## Work function and density of states near the Fermi level for films with (110) faces that contain cobalt

Calculations with PBE in SIESTA provided the work function and density of states near the Fermi level for the 8 films with (110) faces that contain cobalt in the following table.

<table>
<tr><th>crystal</th><th>crystal structure</th><th>film</th><th>work function (eV)</th><th>DOS within 0.2 eV of the Fermi level (states/eV per atom)</th></tr>
<tr><td>HfCoSi(110)</td><td>–</td><td>8 Å, Co at the surface</td><td>3.4</td><td>0.738</td></tr>
<tr><td>Ti2Al3Co5(110)</td><td>–</td><td>10 Å, Ti at the surface</td><td>4.2</td><td>0.882</td></tr>
<tr><td>FeCo3B2(110)</td><td>Fmm2</td><td>7.3 Å</td><td>4.3</td><td>0.903</td></tr>
<tr><td>VAlCoCu(110)</td><td>P4mm</td><td>5.9 Å</td><td>4.3</td><td>0.906</td></tr>
<tr><td>CoPtMo2Si2(110)</td><td>–</td><td>8 Å, Pt at the surface</td><td>4.6</td><td>0.556</td></tr>
<tr><td>AlCo(110)</td><td>–</td><td>10 Å, Al at the surface</td><td>4.7</td><td>0.599</td></tr>
<tr><td>Al2CoIr(110)</td><td>–</td><td>8 Å, Al at the surface</td><td>4.8</td><td>0.646</td></tr>
<tr><td>Al3Co5Pt2(110)</td><td>–</td><td>10 Å, Pt at the surface</td><td>5.0</td><td>1.011</td></tr>
</table>

Sorting the entries by work function gives no recognizable pattern in the density of states near the Fermi level. The work function ranges from 3.4 eV for HfCoSi(110) to 5.0 eV for Al3Co5Pt2(110). The 5 crystals that contain aluminium have a mean work function of 4.6 eV, while the others average 4.1 eV.